**Crystals of space group Pmmm that contain oxygen and their band gaps**

We calculated the band gaps of 8 crystals of space group Pmmm that contain oxygen. The method was WC. The calculations ran in GPAW. Before these calculations, all structures were relaxed with PBE. The mean atomic mass is not a result of the calculations. It follows from the formula.

| crystal | mean atomic mass (u) | band gap (eV) |
|---|---|---|
| TiSi2SnO8 | 29.23 | 1.31 |
| Si2GeSnO8 | 31.29 | 1.74 |
| NbV2MoO8 | 34.89 | 0.00 |
| HfSi2SnO8 | 40.11 | 1.67 |
| Sc2TaNbO8 | 40.98 | 2.13 |
| Sr2Zr2S3O3 | 50.19 | 0.89 |
| Ba2Hf2SO5 | 74.37 | 2.13 |
| Sr2Zr2Te3O3 | 78.85 | 0.00 |

There is no clear link between the mean atomic mass and the band gap in this set. Whether all of these crystals can be made is not answered by such calculations. Some of them have only been studied on paper.